# Calculated electron affinity and surface energy for films with (100) faces that contain silicon

This table lists electron affinity and surface energy for 14 films with (100) faces that contain silicon, all calculated with r2SCAN in VASP.

```
crystal          crystal structure    film  electron affinity (eV)  surface energy (J/m²)
Ag2HgSiTe4(100)              I-42m  12.6 Å                    4.56                  0.354
HfSiO4(100)                P-42_1m   9.0 Å                    2.54                  0.633
Rb2SiI5Br(100)                I4mm  15.8 Å                    5.24                  0.092
SiGeO4(100)                   Cmmm  15.2 Å                    4.79                  1.408
SnSiO4(100)                 Pmn2_1   7.4 Å                    5.64                  1.676
MgGa2SiN4(100)               I-42m   6.8 Å                    5.91                  3.550
NbSi2BiO8(100)               I-4m2  10.2 Å                    4.67                  0.533
TiSiO4(100)                   C2/m   8.9 Å                    4.25                  1.085
SiO2(100)                   rutile   8.4 Å                    3.53                  1.377
CdAg2SiS4(100)               I-42m   5.5 Å                    3.36                  0.597
BaMgSi(100)                 P4/nmm   9.2 Å                    2.36                  0.812
TiSi(100)                     Pnma   6.5 Å                    2.91                  2.427
HfSi4C5(100)                   I-4   7.1 Å                    5.09                  3.723
Ti2PdPtSi2(100)             Pmn2_1   3.8 Å                    4.47                  2.145
```

There's no obvious trend connecting surface energy with electron affinity in these data. The highest surface energy in the table belongs to HfSi4C5(100), at 3.723 J/m², and the lowest to Rb2SiI5Br(100), at 0.092 J/m².